**Surface energy and density of states near the Fermi level across films that contain rhodium**

We ran PBE calculations in CP2K on 18 films that contain rhodium, and the table shows the resulting surface energy and density of states near the Fermi level.

```
crystal         crystal structure    film  surface energy (J/m²)  DOS within 0.2 eV of the Fermi level (states/eV per atom)
Al5Co2Rh3(100)               C2/m   6.0 Å                  2.281                                                        0.6
AlRh(110)               CsCl type   6.4 Å                  1.869                                                        0.5
PtRh(101)                  P4/mmm  11.3 Å                  1.811                                                        1.9
TiAlCoRh(110)                P4mm   4.2 Å                  1.792                                                        0.8
RhBi(10-10)             NiAs type  14.5 Å                  0.786                                                        0.6
RhRuO4(001)                P2_1/c   7.7 Å                  1.334                                                        0.5
RhRu3(010)                   Pmmn   8.6 Å                  2.541                                                        1.3
TiRh2W(110)                P4/mmm   7.9 Å                  2.530                                                        1.0
Rh2SiGe(100)               Pmn2_1   8.0 Å                  1.531                                                        0.6
RhSe2(001)                   Pa-3  12.2 Å                  0.390                                                        0.4
RhRu(11-20)                  R-3m   6.7 Å                  2.650                                                        1.6
CuRh(11-20)               WC type   4.0 Å                  1.889                                                        1.4
HfRh3(111)             Cu3Au type   9.1 Å                  2.124                                                        1.0
Rh2Ir(11-20)            CdI2 type   4.1 Å                  2.600                                                        2.0
RhO2(001)                  rutile   9.3 Å                  1.868                                                        0.8
Al3NiRhIr(110)               P4mm   8.4 Å                  1.742                                                        0.4
RhSi(010)                  P2_1/c   6.9 Å                  1.749                                                        0.3
Al4CoRh(11-20)               R-3m   4.1 Å                  1.464                                                        0.7
```

- Sorting the table by surface energy shows the density of states near the Fermi level mostly rising with it, so crystals with a higher surface energy usually have a higher density of states near the Fermi level.
- One exception to this is Al5Co2Rh3(100), which has a higher surface energy than PtRh(101) (2.281 J/m² against 1.811 J/m²), yet its density of states near the Fermi level of 0.6 states/eV per atom is lower than the 1.9 states/eV per atom of PtRh(101).
- RhSi(010) and RhBi(10-10) also go against the tendency. The surface energy of RhSi(010) is higher at 1.749 J/m², compared with 0.786 J/m² for RhBi(10-10), but its density of states near the Fermi level is lower, 0.3 states/eV per atom against 0.6 states/eV per atom.
- A similar surface energy does not guarantee a similar density of states near the Fermi level, as AlRh(110) and CuRh(11-20) show. Their surface energy values are 1.869 J/m² and 1.889 J/m², but their density of states near the Fermi level values are 0.5 states/eV per atom and 1.4 states/eV per atom.